# Summary of shear modulus, elastic constant C44 and mean nearest-neighbour distance for crystals of space group P3m1

For 10 crystals of space group P3m1, the shear modulus, elastic constant C44 and mean nearest-neighbour distance were calculated in Quantum ESPRESSO with PBEsol, and the table collects the results.

```
crystal     shear modulus (GPa)  C44 (GPa)  mean nearest-neighbour distance (Å)
Hg6Te3Se2S                 12.8         11                                2.684
InBSbP                     47.5         34                                2.197
GaBN2                     136.2        125                                1.651
YAlN2                      42.8         35                                1.999
SiGe3                      50.4         41                                2.416
WSi3C4                    147.0        109                                1.901
Zn2HgS3                    25.5         23                                2.348
MgCdHgSe3                  14.6         13                                2.609
CdHgS2                     16.3         14                                2.534
AlIn2As3                   30.1         26                                2.541
```

Where the elastic constant C44 was higher, the mean nearest-neighbour distance was usually smaller. One exception was SiGe3: its elastic constant C44 was higher than that of InBSbP (41 GPa against 34 GPa), yet its mean nearest-neighbour distance was larger (2.416 Å against 2.197 Å). At the top of the range in mean nearest-neighbour distance stood Hg6Te3Se2S with 2.684 Å, and at the bottom GaBN2 with 1.651 Å.